# Films that contain gallium and their ionisation energy, band gap and surface energy

The ionisation energy, band gap and surface energy of 16 films that contain gallium were calculated with PBE in VASP, and the results are collected in the following table.

```
crystal           crystal structure    film  ionisation energy (eV)  band gap (eV)  surface energy (J/m²)
CsGaS2(001)                    C2/c   5.5 Å                   4.958            2.8                    0.3
GaCuTe2(110)                  I-42d   8.6 Å                   4.769            0.9                    0.3
GaInAs2(100)                     C2  14.8 Å                   4.868            0.5                    0.5
Al2GaAsP2(010)                 Imm2   7.9 Å                   5.400            1.2                    0.8
AlGaIn2P4(11-20)               P3m1   6.1 Å                   5.575            1.2                    0.6
AlGa2P3(010)                   Imm2  11.7 Å                   5.499            1.2                    0.7
GaAlN2(010)                      Cm   6.3 Å                   5.844            2.2                    1.9
Ga4As3P(11-20)                  R3m   4.0 Å                   5.307            1.6                    0.5
Ga3In2P5(010)                    Cm   4.0 Å                   5.502            1.9                    0.5
GaAlP2(010)                  Pmc2_1   6.7 Å                   5.575            1.6                    0.6
GaSb(11-20)                wurtzite   8.8 Å                   4.772            0.9                    0.4
GaInAsN(11-20)                 P3m1   5.6 Å                   4.786            0.2                    0.1
Al2GaInN4(100)                  I-4   9.2 Å                   4.754            0.5                    2.4
AlGa4Sb5(11-20)                 R3m   4.4 Å                   4.879            1.0                    0.4
GaInS3(11-20)                   R3c  12.9 Å                   6.312            1.4                    0.0
AlGaInN3(11-20)                P3m1   9.9 Å                   5.303            0.9                    1.4
```

Al2GaInN4(100) and GaInS3(11-20) mark the two ends of the surface energy range, at 2.4 J/m² and 0.0 J/m² respectively. The ionisation energy shows no systematic dependence on the surface energy for these crystals. Among the entries, 4 crystals contain nitrogen. Their mean surface energy is 1.4 J/m², against 0.5 J/m² for the rest of the table.